## Table of distance to the site's neighbours and change in volume per atom for point defects in crystals that contain niobium

For 14 point defects in crystals that contain niobium I calculated the distance to the site's neighbours and change in volume per atom with HISS, running the calculations in the unnamed code. The results are in the table that follows.

```
crystal    crystal structure                      defect  mean distance to neighbours (Å)  change in volume (%)
LiNbO2              P6_3/mmc   V-doped, cell of 32 atoms                             2.07                −1.680
NbTl3S4                I-43m                    8.33% Hg                             2.94                −1.357
NbO                    Pm-3m                     16.7% W                             2.05                −1.234
NbAlRu2              Heusler  Co-doped, cell of 32 atoms                             2.63                −0.788
Nb                       bcc  Zn-doped, cell of 32 atoms                             2.82                −0.658
NbGaO4                  P2/c  Mo-doped, cell of 48 atoms                             1.96                −0.135
LiNbO3                   R3c                    12.5% Si                             1.80                −0.075
LaNbO4                I4_1/a  Ta-doped, cell of 48 atoms                             1.86                 0.012
Mg3Nb6O11              P-3m1  Ta-doped, cell of 40 atoms                             2.10                 0.051
NbN                  WC type  Pd-doped, cell of 36 atoms                             2.37                 0.276
Nb2Al3Cu            P6_3/mmc                    8.33% Pd                             2.50                 0.300
NbAl3                 I4/mmm                    2.08% In                             2.86                 0.624
NbAlO4                  C2/m                      25% Ga                             1.96                 1.439
Nb5Si3              P6_3/mcm  Sb-doped, cell of 32 atoms                             2.87                 1.624
```

- The largest change in volume per atom in the table belongs to Sb-doped Nb5Si3, at 1.624 %, and the smallest to V-doped LiNbO2, at −1.680 %.
- In this table I see no clear relation between the distance to the site's neighbours and the change in volume per atom.
- V-doped LiNbO2 and Ta-doped Mg3Nb6O11 have nearly the same distance to the site's neighbours, 2.07 Å and 2.10 Å, but clearly different changes in volume per atom: −1.680 % and 0.051 %.